**Change in volume per atom and maximum gap near the Fermi level across point defects in crystals that contain tellurium**

All values in the following table come from r2SCAN+D3(BJ) calculations in VASP and give the change in volume per atom and maximum gap near the Fermi level of 9 point defects in crystals that contain tellurium.

| crystal | crystal structure | defect | change in volume (%) | max. gap near the Fermi level (eV) |
|---|---|---|---|---|
| BiSbTe2Se | Pm | 12.5% As | -4.172 | 0.25 |
| Sb2Te3 | R-3m | 12.5% Mg | -2.685 | 0.62 |
| BiSb3Te6 | R3m | P-doped, cell of 30 atoms | -2.573 | 0.38 |
| CdPbTe2 | R3m | Au-doped, cell of 28 atoms | -1.615 | 0.71 |
| Sb2TeSe2 | R3m | 25% Bi | -1.453 | 0.28 |
| In2TeSe | P6_3mc | Si-doped, cell of 32 atoms | -1.327 | 0.25 |
| W3MoTe8 | Pmm2 | Bi-doped, cell of 24 atoms | 0.288 | 0.60 |
| As2Te3 | P-1 | Bi-doped, cell of 50 atoms | 1.223 | 0.58 |
| Bi5SbTe5Se4 | P3m1 | 25% I | 4.252 | 0.20 |

No clear trend links the maximum gap near the Fermi level to the change in volume per atom in the data shown here. Looking at the maximum gap near the Fermi level, the values span from 0.20 eV for Bi5SbTe5Se4 with 25% I to 0.71 eV for Au-doped CdPbTe2.